This table contains 12 crystals of three elements. Their densities of states near the Fermi level were computed with LDA in SIESTA 5.4.2. Before the present calculations, all structures had been relaxed using PBEsol. Unlike the other columns, the mean atomic mass is derived directly from the formula rather than calculated.

```
crystal   structure  mean atomic mass (u)  DOS within 0.2 eV of the Fermi level (states/eV per atom)
TiNbO4         Imm2                    34                                                      0.598
CuScO2       P4/mmm                    35                                                      0.276
WSiO4          Cmmm                    46                                                      0.296
HfVN2        P4/mmm                    64                                                      0.732
ScCu2Pd      P4/mmm                    70                                                      0.846
ZrHfC2        P-6m2                    73                                                      0.138
BaPtSi3        I4mm                    83                                                      0.329
CoRu3Mo3        R3m                    93                                                      1.184
Cu4Ag3Pt        R3m                    97                                                      0.293
NiPdSn2       P-3m1                   101                                                      0.495
ZrPtGe2      Pmn2_1                   108                                                      0.374
Zr2InAu2     P4/mbm                   138                                                      0.607
```

In the present data, the mean atomic mass and the density of states near the Fermi level are not related in any evident way. With 1.184 states/eV per atom, the density of states near the Fermi level of CoRu3Mo3 is the highest in the table. That of ZrHfC2, 0.138 states/eV per atom, is the lowest.